This table gives calculated density of states near the Fermi level and maximum atomic spin moment for 14 point defects in crystals that contain manganese. The method is PBE, and the calculations were done in SIESTA. Before these calculations, the structures had been relaxed with PBEsol.

| crystal | crystal structure | defect | DOS within 0.4 eV of the Fermi level (states/eV per atom) | max. spin moment of an atom (μB) |
|---|---|---|---|---|
| MnS | rock salt | 25% Cr | 0.6 | 4.1 |
| Mn2ZnTe3 | P-3m1 | Zn-on-Te antisite (next to 6 Mn), cell of 24 atoms | 0.5 | 4.0 |
| KMnAs | P4/nmm | K vacancy, cell of 23 atoms | 0.2 | 3.8 |
| Nb4MnC2S4 | P2/m | 12.5% Br | 0.4 | 3.7 |
| Mn2Co3Au3 | P-4m2 | 16.7% Ni | 0.7 | 3.7 |
| MnInO3 | P6_3/mmc | In-on-Mn antisite, cell of 30 atoms | 0.1 | 3.6 |
| MnCoNi3Pt3 | P4mm | 8.33% Fe | 1.1 | 3.5 |
| MnFeCo2Ni4 | Pmm2 | 25% Cu | 0.9 | 3.2 |
| MnGa | P4/mmm | 12.5% Mo, +1.5% biaxial strain in the (001) plane | 0.6 | 2.7 |
| MnAlGe | P4/nmm | 25% Mg | 0.5 | 2.2 |
| Ca2MnFeSi2 | P-4m2 | Ni-doped, cell of 24 atoms | 0.7 | 2.2 |
| CsMn2P2 | I4/mmm | K-doped, cell of 25 atoms | 0.6 | 1.8 |
| MnGa4 | Im-3m | Ga-on-Mn antisite, cell of 30 atoms | 0.4 | 1.1 |
| Ti2MnCo | Heusler | W-doped, cell of 32 atoms | 0.6 | 0.4 |

At one end of the maximum atomic spin moment column stands MnS with 25% Cr with 4.1 μB. At the other end stands W-doped Ti2MnCo with 0.4 μB. Knowing the maximum atomic spin moment of a crystal here says little about its density of states near the Fermi level.